# Calculated minimum optical phonon frequency, elastic constant C33 and density for crystals of two elements

I calculated the minimum optical phonon frequency, elastic constant C33 and density of 17 crystals of two elements with PET-OMat-S in UPET 0.3.1, and the results are in the table below.

| crystal | min. optical phonon at Γ (cm⁻¹) | C33 (GPa) | density (g/cm³) |
|---|---|---|---|
| NaIn2 (P6/mmm) | −42 | 28.4 | 5.18 |
| LuPt5 (P6/mmm) | −33 | 342.2 | 17.53 |
| Si9Sn (R3m) | 55 | 168.8 | 2.84 |
| LuCo5 (P6/mmm) | 70 | 245.1 | 9.73 |
| Ta8Cr (I4/mmm) | 70 | 258.6 | 15.74 |
| Cr2Te3 (R-3) | 77 | 50.8 | 6.38 |
| Al3Co2 (R-3m) | 86 | 276.8 | 5.03 |
| Ta5C6 (P6_3/mcm) | 90 | 421.8 | 12.32 |
| Co3Pd (P-6m2) | 90 | 318.6 | 9.68 |
| GeTe (R3m) | 97 | 29.8 | 5.87 |
| NiPd (WC type) | 113 | 286.3 | 10.30 |
| Co3C (R-3c) | 120 | 296.4 | 8.13 |
| Si9Sn (I-4) | 125 | 134.5 | 2.85 |
| Co6Ir (R-3) | 132 | 346.6 | 11.28 |
| Ni8W (I4/mmm) | 147 | 289.5 | 10.72 |
| CoMo2 (I4/mcm) | 151 | 369.5 | 9.93 |
| NiS (P4_2/mmc) | 156 | 225.0 | 4.76 |

Of all the crystals here, Ta5C6 has the highest elastic constant C33 (421.8 GPa), while NaIn2 has the lowest (28.4 GPa). Crystals with a higher elastic constant C33 mostly have a higher density as well.

Compare Co3Pd and Ta8Cr: the elastic constant C33 is higher for Co3Pd (318.6 GPa, against 258.6 GPa), but the density is lower (9.68 g/cm³, against 15.74 g/cm³). Of Si9Sn (R3m) and NaIn2, Si9Sn (R3m) has the higher elastic constant C33, 168.8 GPa to 28.4 GPa, and still its density (2.84 g/cm³) is lower than that of NaIn2 (5.18 g/cm³). So this pair breaks the tendency too. The 6 crystals that contain cobalt have a mean elastic constant C33 of 308.8 GPa, the others one of 203.2 GPa.

In the phonon table, a negative frequency stands for an imaginary one. It means the structure is not stable in this form.